Comparing crystals of two elements by volume per atom and minimum optical phonon frequency

The table brings together 6 crystals of two elements and their volume per atom and minimum optical phonon frequency, every figure the result of a calculation with PBEsol, run in VASP.

| crystal | structure | volume per atom (Å³) | min. optical phonon at Γ (cm⁻¹) |
|---|---|---|---|
| SrPb | Cmcm | 35.407 | 36.7 |
| In3Pd2 | P-3m1 | 19.637 | 90.2 |
| MgAl | R-3m | 19.122 | 152.6 |
| TiMo | Cmme | 15.775 | 76.6 |
| Cr2In | I4/mmm | 14.096 | 164.6 |
| CuW | P4/mmm | 13.594 | 155.6 |

For volume per atom, SrPb sits at the upper end of the table with 35.407 Å³ and CuW at the lower end with 13.594 Å³. On the whole, crystals with a larger volume per atom have a lower minimum optical phonon frequency, though the rule is not strict. One pair that breaks the pattern is In3Pd2 and TiMo. Although In3Pd2 has a larger volume per atom (19.637 Å³, compared with 15.775 Å³ for TiMo), its minimum optical phonon frequency is higher (90.2 cm⁻¹, compared with 76.6 cm⁻¹).